# Maximum atomic spin moment and maximum gap near the Fermi level of point defects in crystals that contain oxygen: Calculated Values

For 8 point defects in crystals that contain oxygen, the maximum atomic spin moment and maximum gap near the Fermi level were calculated with HSE06 using VASP 6.6.1, and the table gives the results. Structures come from a prior relaxation with r2SCAN.

| crystal | crystal structure | defect | max. spin moment of an atom (μB) | max. gap near the Fermi level (eV) |
|---|---|---|---|---|
| Ca3SnO | Pm-3m | Bi-doped, cell of 40 atoms | 0.0 | 0.225 |
| WO3 | P-42_1m | 8.33% N | 0.6 | 0.946 |
| LaAlO3 | R-3c | Ni-doped, cell of 70 atoms | 0.9 | 2.005 |
| Li3ClO | Pm-3m | N-doped, cell of 40 atoms | 0.6 | 3.212 |
| SnO2 | – | Sb-doped, sheet, cell of 36 atoms | 0.1 | 3.551 |
| LiNbO3 | R3c | Li vacancy, cell of 39 atoms | 0.2 | 4.131 |
| BeO | wurtzite | 6.25% P | 0.3 | 4.266 |
| Y2O3 | P-3m1 | Ba-doped, cell of 45 atoms | 0.3 | 5.377 |

The maximum gap near the Fermi level and the maximum atomic spin moment vary here without an evident connection. The largest maximum atomic spin moment in the table belongs to Ni-doped LaAlO3, at 0.9 μB, and the smallest to Bi-doped Ca3SnO, at 0.0 μB.